**Values of Young's modulus, elastic constant C33 and elastic constant C13 calculated for crystals that contain iridium**

We calculated the Young's modulus, elastic constant C33 and elastic constant C13 of 18 crystals that contain iridium with PET-OMat-S in UPET and list the results below.

\begin{tabular}{lrrrr}
\hline
crystal & structure & Young's modulus (GPa) & C33 (GPa) & C13 (GPa) \\
\hline
CoIrRu & P3m1 & 396 & 509 & 110 \\
CoIrRu & I4mm & 415 & 397 & 172 \\
Ir5B4 & P6\_3/mmc & 276 & 340 & 237 \\
Al6Co2CuIr3 & P-3m1 & 141 & 332 & 113 \\
MnNi5Ir6 & P4/mmm & 333 & 329 & 197 \\
Cu2RhIr & P3m1 & 236 & 320 & 116 \\
Al5Rh4Ir & P4/m & 244 & 300 & 146 \\
LaLuIr6B4 & P6/mmm & 295 & 298 & 199 \\
Pd3Ir & P-3m1 & 166 & 297 & 129 \\
MnCrIr6Si8 & R3 & 130 & 259 & 69 \\
Ti3Ir3Si2Ge & P-62m & 214 & 254 & 149 \\
Al3CoNiIr & P4mm & 240 & 253 & 144 \\
NiPd2IrGe2 & P4/nmm & 90 & 253 & 139 \\
Li3Hf2Ir3B & R3m & 171 & 236 & 83 \\
Ti2CuIr & P4/mmm & 148 & 208 & 142 \\
Al3Cu2Ir & P4/mmm & 88 & 196 & 133 \\
Al2CuIr & P6\_3mc & 127 & 194 & 106 \\
MnGa2Ir & P4/mmm & 135 & 139 & 109 \\
\hline
\end{tabular}

Crystals with a higher Young's modulus tend to have a higher elastic constant C33 as well. One departure from this trend concerns Al3CoNiIr and Al6Co2CuIr3. Although the Young's modulus of Al3CoNiIr is higher (240 GPa versus 141 GPa), its elastic constant C33 is lower (253 GPa versus 332 GPa).

At the top of the Young's modulus scale stands CoIrRu (I4mm) with 415 GPa, at the bottom Al3Cu2Ir with 88 GPa. The 4 crystals that contain cobalt have a mean Young's modulus of 298 GPa, the others one of 190 GPa.